**Computed volume per atom, formation energy and density of crystals that contain aluminium**

The following volume per atom, formation energy and density of 12 crystals that contain aluminium were calculated with Quantum ESPRESSO 7.5 at the PBE level. Values of mean atomic mass come from the chemical formula rather than from the calculations.

```
crystal	volume per atom (Å³)	formation energy (eV/atom)	mean atomic mass (u)	density (g/cm³)
AlCoNi2 (R3m)	11.649	-0.092	50.83	7.245
CaLaAlO4 (I4mm)	12.283	-3.162	38.57	5.214
TaAlPb2O6 (P4/mmm)	12.562	-2.186	71.83	9.495
AlCoIr2 (P-3m1)	13.636	-0.278	117.59	14.320
Zr4AlN3 (P6_3/mmc)	14.285	-1.454	54.24	6.305
AlPt (P4/mmm)	14.750	-0.920	111.03	12.500
Ta2AlCu (Pmmm)	15.928	-0.073	113.11	11.792
Al2GaP2N (P3m1)	17.628	-0.459	33.27	3.134
La2AlCo2As (P4mm)	21.153	-0.561	82.93	6.510
Al3Ga3SbAs5 (P3m1)	24.726	-0.338	65.54	4.402
AlGa2SbAs2 (Imm2)	25.729	-0.282	73.01	4.712
AlIn3Sb4 (R3m)	34.734	-0.120	107.31	5.130
```

Among these crystals, the highest density belongs to AlCoIr2 and the lowest density to Al2GaP2N. Where the density is higher, the mean atomic mass is mostly higher too.

The tendency does not hold for AlCoNi2 and AlGa2SbAs2. With a higher density (7.245 g/cm³ against 4.712 g/cm³), AlCoNi2 still has a lower mean atomic mass (50.83 u against 73.01 u). AlGa2SbAs2 is less dense than AlCoNi2 although its atoms are heavier. They take up more room, with a volume per atom of 25.729 Å³ against 11.649 Å³, and since density is mean atomic mass divided by volume per atom, this accounts for the difference. Averaged over the 3 crystals that contain gallium, the density is 4.083 g/cm³, compared with 8.723 g/cm³ for the rest. CaLaAlO4 and AlIn3Sb4 have nearly the same density (5.214 g/cm³ and 5.130 g/cm³) but clearly different mean atomic masses (38.57 u and 107.31 u).